# Overview of band gaps in crystals of space group Pm-3m

The values of band gaps shown here for 8 crystals of space group Pm-3m come from PBE calculations carried out in FLEUR MaX-R8.1. Before these calculations, all structures had been relaxed using PBEsol. No calculation is needed for the mean atomic mass, which is fixed by the chemical formula.

```
crystal,band gap (eV),mean atomic mass (u)
Ba3GeSe4,0.949,100.06
Sr3GeSe4,1.033,81.42
Ca3GeSe4,0.754,63.59
Ti3InC,0.000,54.09
ScZr3N4,0.000,46.83
Sc3GaC,0.000,43.32
Sc3AlN4,0.388,27.23
Mg3H3N,3.333,12.85
```

Set against each other, the band gap and the mean atomic mass of these crystals show no clear connection. The 3 crystals that contain scandium have a mean band gap of 0.129 eV, compared with 1.214 eV for the rest. The series Ca3GeSe4 0.754 eV, Sr3GeSe4 1.033 eV, Ba3GeSe4 0.949 eV changes a single element down a group, but the band gap does not move in one direction along it.